# Young's modulus, minimum optical phonon frequency and Poisson's ratio of crystals that contain tin

The 8 crystals that contain tin in the table below were treated with SevenNet-0 in SevenNet, and their calculated Young's modulus, minimum optical phonon frequency and Poisson's ratio are listed.

| crystal | structure | Young's modulus (GPa) | min. optical phonon at Γ (cm⁻¹) | Poisson's ratio |
|---|---|---|---|---|
| Co2CuSn | Heusler | 79.0 | 134.00 | 0.425 |
| Zn2SiSnAs4 | Ama2 | 38.4 | 44.69 | 0.377 |
| Si2GeSnO8 | Pm | 335.2 | 142.13 | 0.272 |
| CoRuSn8 | I-4c2 | 37.3 | 21.16 | 0.405 |
| Zn2SiSnO6 | R3 | 237.8 | 104.09 | 0.301 |
| Cu3Ag9Sn4 | Pm | 33.0 | 27.02 | 0.432 |
| TiSnS4 | Imma | 45.0 | 48.51 | 0.293 |
| Li2CdSnS4 | I-42m | 39.5 | 69.15 | 0.305 |

Values of the Young's modulus range from 33.0 GPa for Cu3Ag9Sn4 to 335.2 GPa for Si2GeSnO8. Broadly speaking, the minimum optical phonon frequency follows the Young's modulus: where one is higher, the other is usually higher. The comparison of CoRuSn8 with Cu3Ag9Sn4 runs counter to this trend. Although CoRuSn8 has the higher Young's modulus of the two (37.3 GPa against 33.0 GPa), its minimum optical phonon frequency is lower (21.16 cm⁻¹ against 27.02 cm⁻¹).